## Crystals of four elements: effective electron mass and band gap

The table lists effective electron mass and band gap for 16 crystals of four elements, calculated with r2SCAN in VASP 6.6.1. The mean atomic mass is fixed by the formula and is not a result of the runs.

```
crystal               electron mass (mₑ)  mean atomic mass (u)  band gap (eV)
LuTa2InO8 (P2)                       1.9                 64.97          4.190
Mg3Zn3Se4S2 (Pmn2_1)                 0.2                 54.09          2.662
Li2ScInS4 (P222_1)                   0.6                 37.74          3.138
SnPb2Se2S (I4mm)                     0.3                120.52          0.310
NaAsNF (R3m)                         0.6                 32.73          1.737
ZnAl2SnN4 (Pm)                       0.2                 36.76          1.239
NaLiSn4Cl10 (I422)                   0.6                 53.70          3.140
ZrZnAl2N4 (Pm)                       0.4                 33.32          2.918
YGaInN3 (Imm2)                       0.1                 52.58          1.091
KMgBiH6 (P3m1)                       0.8                 30.94          2.838
Mg2GeSnO4 (Cm)                       2.1                 37.99          1.999
SrTl2PbI6 (C2/m)                     0.4                146.50          2.814
YSc2Ga2N5 (Imm2)                     0.4                 38.83          1.270
SrGe2PbO6 (Fm-3m)                    0.2                 53.61          0.438
ZnSiPbSe4 (I-4)                      0.6                 88.08          1.295
Al2GaP2N (Imm2)                      0.3                 33.27          1.202
```

A larger effective electron mass generally goes with a larger band gap here, though not in every case. Mg2GeSnO4 and Li2ScInS4 go against this: Mg2GeSnO4 has the larger effective electron mass (2.1 mₑ against 0.6 mₑ) but the smaller band gap (1.999 eV against 3.138 eV). LuTa2InO8 has the largest band gap at 4.190 eV. SnPb2Se2S has the smallest band gap at 0.310 eV.